Calculated band gap, density and volume per atom of crystals of space group R-3m that contain iodine

For 7 crystals of space group R-3m that contain iodine we computed the band gap, density and volume per atom at the PBE+D3 level in CP2K 2026.2. The results are given in the following table. The mean atomic mass in the table comes straight from the formula, not from the calculations.

```
crystal   band gap (eV)  density (g/cm³)  volume per atom (Å³)  mean atomic mass (u)
Bi2TeI              0.0             7.26                38.456                 168.1
CdI2                2.1             5.50                36.856                 122.1
SrPbI2F2            2.5             5.39                30.097                  97.8
BaSrI2F2            2.5             4.36                32.786                  86.1
SrCdI2F2            2.5             4.99                27.287                  82.0
Sr2IN               1.9             4.90                26.804                  79.0
SrCaI2F2            3.4             4.05                28.637                  69.9
```

As a rule of thumb for this table, the larger the volume per atom, the higher the mean atomic mass, although the trend is not strict. One exception is BaSrI2F2 compared with SrPbI2F2: BaSrI2F2 has the larger volume per atom of the two (32.786 Å³ against 30.097 Å³), yet its mean atomic mass is lower (86.1 u against 97.8 u). On average, the volume per atom is 29.702 Å³ for the 4 crystals that contain fluorine and 34.039 Å³ for all others. Looking at the volume per atom, Bi2TeI comes out on top with 38.456 Å³, and Sr2IN comes last with 26.804 Å³.